What follows is a set of 12 crystals that contain vanadium, with the elastic constant C11, shear modulus and formation energy of each worked out by calculation with MACE-MPA-0 in MACE.

```
crystal            C11 (GPa)  shear modulus (GPa)  formation energy (eV/atom)
Ti2VC3 (I4/mmm)        560.2               199.15                     -0.7472
Hf2V2WC5 (R-3m)        551.8               177.26                     -0.5182
VMo3N4 (P6_3/mmc)      574.6               172.85                     -0.5154
V4ZnC3 (P6_3/mmc)      389.1               124.19                     -0.4724
Ta4NbVC2N4 (P3m1)      552.1               110.94                     -0.7483
HfVWC2 (R3m)           418.1                98.02                     -0.3684
TaNbV3Mn (R3m)         322.0                86.65                     -0.1945
V2FeW (Heusler)        391.4                85.58                     -0.0614
HfVMn2 (Heusler)       312.8                65.45                     -0.1949
VCrAs2 (P-3m1)         103.9                58.04                     -0.2876
V13Ni3 (P4/mmm)        261.8                56.56                     -0.0656
ZrVC2 (R3m)            250.2                51.68                     -0.0973
```

As a loose trend, the formation energy is lower in those crystals whose shear modulus is higher. One pair that breaks the pattern is Hf2V2WC5 and Ta4NbVC2N4. Although Hf2V2WC5 has a higher shear modulus (177.26 GPa, compared with 110.94 GPa for Ta4NbVC2N4), its formation energy is higher (-0.5182 eV/atom, compared with -0.7483 eV/atom). V2FeW has the highest formation energy in the table, -0.0614 eV/atom, and Ta4NbVC2N4 the lowest formation energy, -0.7483 eV/atom.